## Effective electron mass, effective hole mass and band gap of crystals of four elements

We ran rev-vdW-DF2 calculations in Quantum ESPRESSO on 7 crystals of four elements, and what you see in the table are the resulting effective electron mass, effective hole mass and band gap. Keep in mind that the mean atomic mass comes from the formula, not from the calculations.

| crystal | structure | mean atomic mass (u) | electron mass (mₑ) | hole mass (mₑ) | band gap (eV) |
|---|---|---|---|---|---|
| Ge2Sn2TeS3 | Pm | 75.81 | 0.4 | 0.337 | 0.390 |
| Mg2CdSnO4 | Pm | 42.97 | 0.6 | 0.557 | 0.558 |
| MgCdSn2O4 | Pm | 54.77 | 0.5 | 1.247 | 0.649 |
| In2Sb2SeS | Pm | 97.37 | 0.8 | 0.542 | 0.802 |
| GaAsP2S6 | P2_1 | 39.90 | 0.9 | 0.688 | 0.901 |
| NbSn2SbO6 | Amm2 | 54.81 | 0.4 | 0.609 | 1.253 |
| VPb3PO8 | R3m | 63.96 | 1.2 | 1.804 | 3.098 |

Among these crystals, VPb3PO8 has the largest band gap, 3.098 eV, while Ge2Sn2TeS3 has the smallest, 0.390 eV. If you sort by effective hole mass, you'll see that the band gap mostly goes up along with it, so a larger effective hole mass tends to come with a larger band gap.

If you compare MgCdSn2O4 with NbSn2SbO6, it goes against the trend. MgCdSn2O4 has the larger effective hole mass (1.247 mₑ against 0.609 mₑ), and still its band gap (0.649 eV) is smaller than that of NbSn2SbO6 (1.253 eV). The 4 crystals that contain tin have a mean band gap of 0.713 eV, and the rest have one of 1.600 eV.